### Calculated Young's modulus and isotopically pure lattice thermal conductivity at 300 K of crystals of three elements

What follows is a table of 6 crystals of three elements. The Young's modulus and isotopically pure lattice thermal conductivity at 300 K given for each were calculated in GPAW 26.7.0 with PBEsol.

```
crystal,structure,Young's modulus (GPa),"lattice thermal conductivity at 300 K, single isotopes (W/(m K))"
GeSnO4,Cmmm,275.36,33.2
TiSi2C3,I-4m2,214.40,110.1
Al3As2P,I-4m2,104.99,43.1
Al2InAs3,Imm2,88.95,20.2
AlGa2Sb3,I-4m2,77.04,29.9
KCdP,P4/nmm,49.61,2.7
```

The highest Young's modulus in the table belongs to GeSnO4 (275.36 GPa), the lowest to KCdP (49.61 GPa). As a broad tendency, the crystals with the higher isotopically pure lattice thermal conductivity at 300 K are also those with the higher Young's modulus, but the tendency admits exceptions. One departure from the rule is found in TiSi2C3, whose isotopically pure lattice thermal conductivity at 300 K of 110.1 W/(m K) is higher than the 33.2 W/(m K) of GeSnO4, while its Young's modulus of 214.40 GPa is lower than the 275.36 GPa of GeSnO4. It is useful to split the table. The 3 crystals that contain aluminium average 90.33 GPa in Young's modulus, while the others average 179.79 GPa.